Calculated with PET-OMAD-S in UPET 0.3.1, the volume per atom and density of 7 crystals with the zinc-blende structure are collected in the table below. The mean atomic mass is listed for reference. It was not computed. It is fixed by the formula.

| crystal | mean atomic mass (u) | volume per atom (Å³) | density (g/cm³) |
|---|---|---|---|
| PbTe | 167.40 | 46.57 | 6.0 |
| PbSe | 143.09 | 38.72 | 6.1 |
| InBi | 161.90 | 37.90 | 7.1 |
| PbS | 119.63 | 34.79 | 5.7 |
| NaS | 27.52 | 30.32 | 1.5 |
| PdGe | 89.53 | 21.30 | 7.0 |
| TaC | 96.48 | 13.76 | 11.6 |

Start with the extremes. PbTe has the largest volume per atom in the table, at 46.57 Å³. TaC has the smallest, at 13.76 Å³. There is a trend here. As the mean atomic mass goes up, the volume per atom tends to go up too. Expect some exceptions. Not every pair follows the trend. For TaC the mean atomic mass is 96.48 u and the volume per atom is 13.76 Å³. For NaS they are 27.52 u and 30.32 Å³. So TaC has the higher mean atomic mass, but its volume per atom is smaller. Compare two groups. Group one: the 3 crystals that contain lead, with a mean volume per atom of 40.03 Å³. Group two: the rest, with 25.82 Å³.